This table gives the volume per atom and density of 11 crystals of space group Pnma. The values are results of calculations with r2SCAN in VASP. The mean atomic mass is not a result of the calculations. It follows directly from the formula.

| crystal | volume per atom (Å³) | density (g/cm³) | mean atomic mass (u) |
|---|---|---|---|
| PtGe | 16 | 14 | 133.9 |
| Ta2N3 | 10 | 13 | 80.8 |
| WP | 15 | 12 | 107.4 |
| PdSn | 20 | 10 | 112.6 |
| PdGe | 16 | 9 | 89.5 |
| SnSe | 28 | 6 | 98.8 |
| BaF2 | 18 | 5 | 58.4 |
| GeSe | 25 | 5 | 75.8 |
| SnS | 25 | 5 | 75.4 |
| SrH2O2 | 12 | 3 | 24.3 |
| Na | 40 | 1 | 23.0 |

At the top of the range lies PtGe, with a density of 14 g/cm³. At the bottom lies Na, with 1 g/cm³. On the whole, the density is higher where the mean atomic mass is higher. This is a tendency, not a law.

Not every pair follows this. PdSn has a mean atomic mass of 112.6 u, and Ta2N3 one of 80.8 u. The density of PdSn is lower, however, at 10 g/cm³ compared with 13 g/cm³. Why is PdSn less dense than Ta2N3, when its atoms are heavier? The answer lies in the volume per atom, 20 Å³ for PdSn and 10 Å³ for Ta2N3. Density is mean atomic mass divided by this volume.